For 8 point defects in crystals that contain tin, the defect formation energy and density of states near the Fermi level were calculated with r2SCAN+D3(BJ) in GPAW and are given in the table.

| crystal | crystal structure | defect | defect formation energy (eV) | DOS within 0.4 eV of the Fermi level (states/eV per atom) |
|---|---|---|---|---|
| SnTe2 | CdI2 type | Sn-on-Te antisite, cell of 27 atoms | 0.843 | 0.52 |
| NbSnS4 | P3m1 | Sn interstitial, cell of 25 atoms | 0.584 | 0.29 |
| TaSnS4 | P-3m1 | H interstitial, cell of 25 atoms | 0.841 | 0.24 |
| Sn2TeSeS2 | P3m1 | Te vacancy, cell of 23 atoms | 0.744 | 0.24 |
| HfSnTe3S | Pm | Te vacancy (site 3 of 3), cell of 23 atoms | 0.933 | 0.23 |
| TaSnSe4 | P2/m | Sn vacancy, cell of 23 atoms | 1.763 | 0.23 |
| Sn2TeSe2S | Pm | Sn vacancy (next to 1 S, 3 Se and 2 Te), cell of 23 atoms | 3.071 | 0.19 |
| Ti2SnS6 | P-31m | Ti vacancy, cell of 26 atoms | 5.731 | 0.10 |

The defect formation energy tends to fall as the density of states near the Fermi level rises across the table. An exception appears when the Sn-on-Te antisite in SnTe2 is compared with the Te vacancy in Sn2TeSeS2. With a density of states near the Fermi level of 0.52 states/eV per atom against 0.24 states/eV per atom, the Sn-on-Te antisite in SnTe2 has the higher density of states near the Fermi level, while its defect formation energy (0.843 eV) is higher than that of the Te vacancy in Sn2TeSeS2 (0.744 eV). The Sn-on-Te antisite in SnTe2 has the highest density of states near the Fermi level in the set, 0.52 states/eV per atom, while the Ti vacancy in Ti2SnS6 has the lowest density of states near the Fermi level, 0.10 states/eV per atom. The defects are neutral. For their energies, atoms are taken from or given to the pure elements.